We calculated the longitudinal speed of sound, transverse speed of sound, Young's modulus and mean nearest-neighbour distance of 13 crystals that contain chromium. The method was MACE-MPA-0. The calculations ran in MACE.

| crystal | structure | longitudinal speed of sound (km/s) | transverse speed of sound (km/s) | Young's modulus (GPa) | mean nearest-neighbour distance (Å) |
|---|---|---|---|---|---|
| CrPtSb2 | P-3m1 | 3.675 | 1.86 | 90.2 | 2.77 |
| ZrCr2 | cubic Laves | 5.845 | 2.33 | 107.4 | 2.68 |
| CrRe2 | P-3m1 | 4.403 | 1.97 | 175.5 | 2.65 |
| Ti5V3Cr16 | P-43m | 6.394 | 3.01 | 157.4 | 2.54 |
| Ta3CrC2 | P6_3/mmc | 5.253 | 2.72 | 256.8 | 2.29 |
| CrWP4 | Cm | 6.354 | 3.73 | 245.1 | 2.26 |
| ZrHfCrN3 | P3m1 | 6.360 | 3.45 | 289.6 | 2.17 |
| TiCrC2 | P4/mmm | 9.174 | 5.28 | 390.9 | 2.08 |
| Ti2VCrC4 | C2/m | 9.874 | 5.85 | 468.6 | 2.07 |
| TaCrN | P4/nmm | 5.931 | 3.16 | 318.9 | 2.07 |
| HfCr5CN5 | P3m1 | 7.156 | 3.87 | 312.1 | 2.06 |
| NbCrO4 | Cmmm | 8.056 | 4.21 | 237.1 | 2.01 |
| TaNbCr2O8 | Imm2 | 7.220 | 3.73 | 226.6 | 1.97 |

- Compare the mean nearest-neighbour distance with the transverse speed of sound. Where the mean nearest-neighbour distance is larger, the transverse speed of sound tends to be lower.
- Not every pair follows the trend. For TiCrC2, the mean nearest-neighbour distance is 2.08 Å and the transverse speed of sound is 5.28 km/s. For TaNbCr2O8, they are 1.97 Å and 3.73 km/s. So TiCrC2 has the larger mean nearest-neighbour distance but the higher transverse speed of sound.
- CrWP4 and TaCrN also depart from the tendency: CrWP4 has the larger mean nearest-neighbour distance (2.26 Å against 2.07 Å), yet its transverse speed of sound is higher (3.73 km/s against 3.16 km/s).